Values of elastic constant C44, mean nearest-neighbour distance and elastic constant C13 across crystals that contain aluminium

Calculations with SevenNet-l3i5 in SevenNet 0.13.0 give the elastic constant C44, mean nearest-neighbour distance and elastic constant C13 of 16 crystals that contain aluminium, collected in the table.

```
crystal     structure  C44 (GPa)  mean nearest-neighbour distance (Å)  C13 (GPa)
BaZrAl2O6      P4/mmm     119.99                                 2.02        114
MnAlCoNi         P4mm      89.02                                 2.44        133
Sc3AlO6            R3      85.45                                 1.99        108
TaAl5CuW       P4/mmm      55.42                                 2.67         93
Al6CoRu3         P3m1      44.51                                 2.49        104
TiAlCo8W2        P3m1      39.67                                 2.44        159
Al3Co2Cu3       P-6m2      34.10                                 2.38         62
Al3NiAg          P3m1      33.83                                 2.50         82
Al2Ga3AsP4        R3m      33.47                                 2.38         39
Al7Co4Ag3        P3m1      31.76                                 2.53         97
AlGa4InAs6       P3m1      23.90                                 2.51         33
Sr5AlHg4       P4/mmm      16.54                                 3.47         22
Al6Co          I4/mmm      15.88                                 2.66         76
SrAl2GaAs        P3m1      15.65                                 2.72         38
Ta2AlRu3       P4/mmm      15.19                                 2.69        237
GaAlSb2        P4/mmm      13.00                                 2.87         35
```

In most cases, the mean nearest-neighbour distance is smaller where the elastic constant C44 is higher. TaAl5CuW departs from this trend: its elastic constant C44 of 55.42 GPa exceeds the 33.47 GPa of Al2Ga3AsP4, yet its mean nearest-neighbour distance of 2.67 Å is larger than the 2.38 Å of Al2Ga3AsP4. A further exception is Sr5AlHg4: its elastic constant C44 is higher than that of Ta2AlRu3 (16.54 GPa against 15.19 GPa), yet its mean nearest-neighbour distance is larger (3.47 Å against 2.69 Å). At the extremes of elastic constant C44 lie BaZrAl2O6, with 119.99 GPa, and GaAlSb2, with 13.00 GPa.